This table holds volume per atom, net spin moment per atom and density of 14 crystals that contain molybdenum. Each value is a vdW-DF-cx result from SIESTA 5.4.2.

```
crystal	structure	volume per atom (Å³)	net moment per atom (μB)	density (g/cm³)
VMoI6	P-31m	34.034	0.510	5.54
VMoBr6	P-31m	27.468	0.452	4.73
ReMoTe4	P-6m2	24.952	0.077	8.79
VMoCl6	P-31m	23.651	0.446	3.16
Cd6Mo	Fm-3m	21.023	0.020	8.69
ReMoSe4	P-6m2	19.962	0.046	8.29
Nb3MoS8	P-6m2	18.819	0.000	4.64
NbReMo2S8	P-6m2	17.821	0.032	5.65
NbVMo2S8	P-6m2	17.735	0.066	4.62
MoP2	Pa-3	17.574	0.599	4.97
VMoS4	P-6m2	17.239	0.125	4.42
CoW6Mo	P-6m2	15.361	0.050	17.00
RuMo	CsCl type	14.780	0.001	11.07
FeMo2	CdI2 type	14.204	0.827	9.65
```

0.827 μB for FeMo2 is the largest net spin moment per atom listed. The smallest is 0.000 μB, for Nb3MoS8. Sorting by density does not bring out any clear order in net spin moment per atom. Only one element changes in the series VMoCl6 0.446 μB, VMoBr6 0.452 μB, VMoI6 0.510 μB. The net spin moment per atom rises at every step down the group. Compare VMoBr6 (density 4.73 g/cm³, net spin moment per atom 0.452 μB) with Nb3MoS8 (density 4.64 g/cm³, net spin moment per atom 0.000 μB). Close in the first, clearly apart in the second.